Below are calculated mean nearest-neighbour distances for 17 crystals of space group P-3m1 that contain oxygen. The method throughout is LAK, and the code is VASP. No calculation is needed for the mean atomic mass: it follows from the chemical formula.

```
crystal,mean nearest-neighbour distance (Å),mean atomic mass (u)
K3NaS2O8,1.793,23.7
In2O3,2.180,55.5
La2O3,2.457,65.2
Y2O3,2.288,45.2
HfSiO4,1.736,45.1
SnSiO4,1.731,35.1
Sc2O3,2.124,27.6
Ce2HfO6,2.256,61.6
ScAl2GaO6,1.910,26.5
La2SO2,2.570,68.4
YScAl2O6,1.929,28.4
Sr3SeO2,2.742,62.3
K3NaTe2O8,2.035,37.4
Cd3SeO2,2.519,74.7
Lu2O3,2.212,79.6
Li2ScRhO4,1.851,28.2
ScAl2InO6,1.931,31.0
```

No crystal in the table has a mean nearest-neighbour distance above that of Sr3SeO2 (2.742 Å) or below that of SnSiO4 (1.731 Å). The mean atomic mass and the mean nearest-neighbour distance mostly rise together here, with a few crystals out of step. Take HfSiO4 (mean atomic mass 45.1 u, mean nearest-neighbour distance 1.736 Å) and Sc2O3 (mean atomic mass 27.6 u, mean nearest-neighbour distance 2.124 Å). The first has the higher mean atomic mass, but its mean nearest-neighbour distance is smaller, which goes against the trend. Another case is SnSiO4 against ScAl2GaO6. With 35.1 u, SnSiO4 has a higher mean atomic mass than ScAl2GaO6 with 26.5 u, and still the mean nearest-neighbour distance of SnSiO4, 1.731 Å, is smaller than that of ScAl2GaO6, 1.910 Å.